### Computed values of distance to the site's neighbours, density of states near the Fermi level and substitution energy for cobalt-doped crystals that contain aluminium

The distance to the site's neighbours, density of states near the Fermi level and substitution energy of 10 cobalt-doped crystals that contain aluminium were obtained from PBEsol calculations run in VASP, and the results are tabulated here.

```
crystal     crystal structure                      defect  mean distance to neighbours (Å)  DOS within 0.4 eV of the Fermi level (states/eV per atom)  substitution energy (eV)
AlCu                  WC type  Co-doped, cell of 36 atoms                            2.637                                                      0.222                     -0.80
Al5CuWMo               P4/mmm  Co-doped, cell of 32 atoms                            2.735                                                      0.229                     -0.16
MgAl2Cu                  Cmcm  Co-doped, cell of 32 atoms                            2.516                                                      0.315                     -0.39
MnAl6                    Cmcm  Co-doped, cell of 28 atoms                            2.535                                                      0.316                     -0.36
NbAl5Ni2               I4/mmm  Co-doped, cell of 32 atoms                            2.555                                                      0.325                      0.04
Al5Ni2               P6_3/mmc  Co-doped, cell of 28 atoms                            2.427                                                      0.358                     -0.15
Al4CuPt                P4/mmm  Co-doped, cell of 24 atoms                            2.422                                                      0.402                     -0.39
Al2CuIr                P6_3mc  Co-doped, cell of 32 atoms                            2.552                                                      0.427                      0.87
Al4CuRu                  I422  Co-doped, cell of 24 atoms                            2.482                                                      0.485                      0.19
BaHfAl6Ni4             P6/mmm  Co-doped, cell of 36 atoms                            2.530                                                      0.634                      0.64
```

In most cases, a higher density of states near the Fermi level went with a higher substitution energy. One counterexample was Co-doped Al4CuPt, whose density of states near the Fermi level of 0.402 states/eV per atom was higher than that of Co-doped Al5CuWMo, at 0.229 states/eV per atom. Its substitution energy, -0.39 eV, was nevertheless lower than the -0.16 eV found for Co-doped Al5CuWMo. No crystal in the table had a substitution energy above that of Co-doped Al2CuIr, which was 0.87 eV, or below that of Co-doped AlCu, which was -0.80 eV.

The defects carried no charge. Their energies referred to exchange of atoms with the pure elements.